The table lists minimum optical phonon frequency, elastic constant C44 and elastic constant C13 for 20 crystals of three elements, calculated with PET-OMAD-S in UPET 0.3.1.

| crystal | min. optical phonon at Γ (cm⁻¹) | C44 (GPa) | C13 (GPa) |
|---|---|---|---|
| HfTa5C6 (P-3m1) | 71.5 | 214.1 | 214.99 |
| VWSi4 (P4/mmm) | 172.7 | 171.0 | 93.15 |
| CuBS2 (I-42d) | 102.3 | 78.9 | 92.88 |
| ZrGeO4 (I4_1/a) | 158.4 | 73.6 | 133.00 |
| SrCu2Si2 (I4/mmm) | 92.4 | 68.2 | 52.42 |
| LaAlGe (I4_1md) | 57.7 | 45.9 | 53.40 |
| SrCa4S5 (R-3m) | 72.4 | 45.9 | 38.39 |
| Hf3Ge3N8 (P-6) | 60.9 | 31.8 | 90.20 |
| RbLuS2 (R-3m) | 67.2 | 27.5 | 26.72 |
| Sn2NCl (R-3m) | −45.9 | 26.5 | 55.50 |
| CdPb3Te4 (R-3m) | 38.2 | 25.4 | 34.87 |
| Mg4CdS5 (I-4m2) | 52.2 | 25.3 | 50.35 |
| Mg5Ge3H (I4/mcm) | 61.9 | 25.2 | 37.43 |
| LiNO3 (R-3c) | 132.8 | 22.0 | 13.31 |
| Zn2TeSe (R3m) | 43.5 | 20.5 | 32.31 |
| LaVO4 (I4_1/amd) | 79.5 | 20.1 | 44.32 |
| KBrO3 (R3m) | 88.6 | 16.3 | 9.51 |
| Si3Sn2Pb3 (R3m) | 18.4 | 16.0 | 26.85 |
| LiAl2Hg2 (P4/nmm) | 19.6 | 12.9 | 45.62 |
| TlCN2 (P6_3/mmc) | 27.9 | 12.6 | 35.18 |

Of all crystals here, HfTa5C6 has the highest elastic constant C44 and TlCN2 the lowest. Where the elastic constant C44 is higher, the elastic constant C13 is usually higher too. RbLuS2 does not fit this trend. Its elastic constant C44 is higher than that of LiAl2Hg2 (27.5 GPa against 12.9 GPa), yet its elastic constant C13 is lower (26.72 GPa against 45.62 GPa). A negative frequency in the table marks an imaginary mode. Such a mode means the structure is unstable as given.